Table of formation energy, band gap, volume per atom and bulk modulus for crystals of space group F-43m

The following table holds results for 16 crystals of space group F-43m, namely their formation energy, band gap, volume per atom and bulk modulus. These were computed with PBEsol in SIESTA.

| crystal | formation energy (eV/atom) | band gap (eV) | volume per atom (Å³) | bulk modulus (GPa) |
|---|---|---|---|---|
| MgZnGa4O8 | −2.0630 | 2.8 | 10.6 | 183.07 |
| Li2AgGe | −0.3513 | 0.0 | 14.9 | 65.26 |
| LiInPtSn | −0.4464 | 0.0 | 18.0 | 97.72 |
| ZnGa4CdO8 | −1.9131 | 1.9 | 11.1 | 178.70 |
| CsKPdF6 | −2.2658 | 2.2 | 17.6 | 21.56 |
| RbKWCl6 | −1.5170 | 0.0 | 25.9 | 16.96 |
| Zn4TeO7 | −1.1827 | 0.0 | 13.4 | 134.71 |
| Zn4WO7 | −1.6794 | 2.7 | 13.0 | 162.05 |
| Li2AlPd | −0.5123 | 0.0 | 14.0 | 70.35 |
| Li2AlAg | −0.2580 | 0.0 | 15.2 | 61.39 |
| KNaGeF6 | −2.7785 | 5.6 | 15.2 | 36.60 |
| MgIn4HgS8 | −0.7557 | 1.0 | 23.1 | 69.77 |
| KGaIn2 | −0.0124 | 0.0 | 25.9 | 29.09 |
| ZnSO4 | −1.3213 | 4.7 | 19.9 | 79.85 |
| NaTlGeF6 | −2.4552 | 4.8 | 16.1 | 35.43 |
| LiTlGeF6 | −2.4392 | 3.9 | 14.5 | 33.81 |

Across most of the table, the crystals with a higher bulk modulus are the ones with a smaller volume per atom. LiTlGeF6 and ZnSO4 are one counterexample. The bulk modulus of ZnSO4 (79.85 GPa) is higher than that of LiTlGeF6 (33.81 GPa), but the volume per atom of ZnSO4 (19.9 Å³) is larger than that of LiTlGeF6 (14.5 Å³). The crystals Li2AlPd and MgIn4HgS8 have nearly the same bulk modulus, 70.35 GPa and 69.77 GPa, but clearly different values of the volume per atom, 14.0 Å³ and 23.1 Å³.